## Mean nearest-neighbour distance, work function and surface energy across films with (010) faces

This covers 10 films with (010) faces. The mean nearest-neighbour distance, work function and surface energy in the table were all obtained from PBE calculations in GPAW.

| crystal | crystal structure | film | mean nearest-neighbour distance (Å) | work function (eV) | surface energy (J/m²) |
|---|---|---|---|---|---|
| Ga(010) | Cmce | 11.6 Å | 2.6484 | 4.4 | 0.801 |
| Ca2GeSn(010) | Amm2 | 4.7 Å | 2.8344 | 2.9 | 0.828 |
| AlAu(010) | P2_1/m | 7.0 Å | 2.5515 | 4.2 | 0.992 |
| PtGe2(010) | Pnnm | 9.4 Å | 2.5039 | 4.6 | 1.059 |
| PdGe(010) | Pnma | 7.2 Å | 2.4844 | 4.5 | 1.070 |
| AlCuPt(010) | Ima2 | 9.8 Å | 2.4343 | 4.6 | 1.310 |
| TiVSi4(010) | P2_1/m | 5.3 Å | 2.4649 | 4.6 | 1.534 |
| NiPtGe2(010) | Pmc2_1 | 6.1 Å | 2.4201 | 4.7 | 1.534 |
| NbAs2(010) | C2/m | 5.1 Å | 2.6017 | 4.4 | 1.576 |
| FeCo(010) | Cmmm | 4.0 Å | 2.3971 | 4.8 | 2.204 |

Of all the crystals listed, FeCo(010) has the highest surface energy and Ga(010) the lowest surface energy: 2.204 J/m² and 0.801 J/m², respectively. Broadly, the crystals with a higher surface energy are the ones with a smaller mean nearest-neighbour distance, though there are exceptions. One exception is NbAs2(010) compared with PdGe(010): the surface energy of NbAs2(010) is higher (1.576 J/m² against 1.070 J/m²), but its mean nearest-neighbour distance is larger, at 2.6017 Å against 2.4844 Å.